### Computed elastic constant C13 and longitudinal speed of sound of crystals that contain silicon

Listed below are the elastic constant C13 and longitudinal speed of sound of 7 crystals that contain silicon. The values were calculated with MACE 0.3.16 at the MACE-MPA-0 level.

| crystal | structure | C13 (GPa) | longitudinal speed of sound (km/s) |
|---|---|---|---|
| GdRu3Si2 | P6/mmm | 158 | 5.425 |
| Nb4WSi | P4/mcc | 156 | 5.139 |
| TiSi5N8 | R-3m | 135 | 12.060 |
| Co4NiSi10 | R-3m | 118 | 7.571 |
| TiSiC2 | R3m | 85 | 8.214 |
| Fe2SiGe | P-6m2 | 76 | 6.505 |
| Si3GeSn2 | P3m1 | 47 | 4.905 |

With 158 GPa, the elastic constant C13 of GdRu3Si2 is the highest in the set. The lowest elastic constant C13, 47 GPa, is calculated for Si3GeSn2. No clear relation between longitudinal speed of sound and elastic constant C13 is apparent in this set.